We ran HSE06 calculations in VASP for 6 crystals that contain oxygen, and the table shows the resulting net spin moment per atom and band gap. The geometries going into these calculations come from a prior relaxation with PBEsol. Mean atomic masses are taken from the formulas and are not part of the calculated output.

| crystal | net moment per atom (μB) | band gap (eV) | mean atomic mass (u) |
|---|---|---|---|
| EuO (R3m) | 0.00 | 1.1 | 84.0 |
| VPb2SbO6 (Amm2) | 0.20 | 0.0 | 68.3 |
| Ta2NbVO8 (Pmmm) | 0.23 | 0.0 | 52.8 |
| TaCrO4 (I4_1md) | 0.50 | 3.7 | 49.5 |
| GdGaO3 (cubic perovskite) | 1.40 | 4.0 | 55.0 |
| LaGdO3 (P3m1) | 1.40 | 5.6 | 68.8 |

There is a general trend in the table for the band gap to be larger where the net spin moment per atom is larger. One exception is Ta2NbVO8. Its net spin moment per atom is larger than that of EuO (0.23 μB against 0.00 μB), yet its band gap is smaller (0.0 eV against 1.1 eV).